Calculated Fermi velocity, lattice parameter c and mean nearest-neighbour distance for crystals of the NiAs type

The table below lists the Fermi velocity, lattice parameter c and mean nearest-neighbour distance of 14 crystals of the NiAs type. All values were calculated with PBEsol in VASP.

```
crystal,mean Fermi velocity (×10⁵ m/s),c (Å),mean nearest-neighbour distance (Å)
FeP,3.15,4.98,2.2621
CrP,3.53,5.95,2.2991
CrAs,3.70,5.52,2.4852
AlP,5.83,5.76,2.5142
FeSb,3.29,4.95,2.5339
CdRh,4.94,4.83,2.5913
NbAg,2.46,5.25,2.6795
AgAu,8.11,5.42,2.7277
MgAu,10.24,5.38,2.7302
ZrGe,4.42,6.79,2.7565
CdAu,11.26,5.40,2.7649
AgSb,8.15,5.52,2.8203
GaSb,9.65,7.20,2.8644
AgBi,9.03,5.56,2.8733
```

There is a general tendency for the Fermi velocity and the mean nearest-neighbour distance to rise together, so a higher Fermi velocity usually comes with a larger mean nearest-neighbour distance. An exception is CrAs: its Fermi velocity is higher than that of NbAg (3.70 ×10⁵ m/s against 2.46 ×10⁵ m/s), yet its mean nearest-neighbour distance is smaller (2.4852 Å against 2.6795 Å). Another case that does not fit is the comparison of MgAu with AgSb. Here MgAu reaches a higher Fermi velocity of 10.24 ×10⁵ m/s, compared with 8.15 ×10⁵ m/s for AgSb, and yet its mean nearest-neighbour distance of 2.7302 Å is smaller than the 2.8203 Å of AgSb.